For 15 films that contain gallium, surface energy and mean nearest-neighbour distance were computed. The method was MACE-MPA-0+D3(BJ), and the program was MACE 0.3.16. The table shows the results.

| crystal | crystal structure | film | surface energy (J/m²) | mean nearest-neighbour distance (Å) |
|---|---|---|---|---|
| Na2LiGaAs2(110) | Cmce | 9.2 Å | 0.79 | 2.656 |
| Al2GaSb3(11-20) | P3m1 | 8.8 Å | 0.70 | 2.645 |
| Ga3SbAs2(010) | Cc | 3.6 Å | 0.63 | 2.491 |
| GaIn2AsP2(010) | Imm2 | 6.1 Å | 0.85 | 2.455 |
| Al3GaSbAs3(010) | Cm | 6.1 Å | 0.80 | 2.453 |
| GaIn2P3(11-20) | P3m1 | 8.1 Å | 0.77 | 2.434 |
| Ga2SbP(100) | Pmn2_1 | 8.3 Å | 0.61 | 2.418 |
| Ga3SbP2(010) | Imm2 | 12.2 Å | 1.00 | 2.391 |
| GaInP2(100) | Pmn2_1 | 8.0 Å | 0.76 | 2.386 |
| Ga2AsP(010) | Cm | 5.9 Å | 0.85 | 2.357 |
| GaP(110) | zinc blende | 11.5 Å | 1.01 | 2.339 |
| AlGa4P5(100) | I-4m2 | 5.8 Å | 1.02 | 2.323 |
| Ga5AsP4(010) | Cm | 3.9 Å | 0.89 | 2.320 |
| Al2GaP3(010) | Imm2 | 5.8 Å | 1.11 | 2.316 |
| Al4GaP5(100) | Imm2 | 5.8 Å | 1.08 | 2.311 |

The surface energy is highest for Al2GaP3(010) (1.11 J/m²) and lowest for Ga2SbP(100) (0.61 J/m²). Where the surface energy is higher, the mean nearest-neighbour distance is mostly smaller.

Na2LiGaAs2(110) does not follow this. Its surface energy is higher than that of Ga2SbP(100), 0.79 J/m² against 0.61 J/m². Yet its mean nearest-neighbour distance is larger: 2.656 Å against 2.418 Å. For the 11 crystals that contain phosphorus, the surface energy averages 0.90 J/m². For the remaining crystals it averages 0.73 J/m².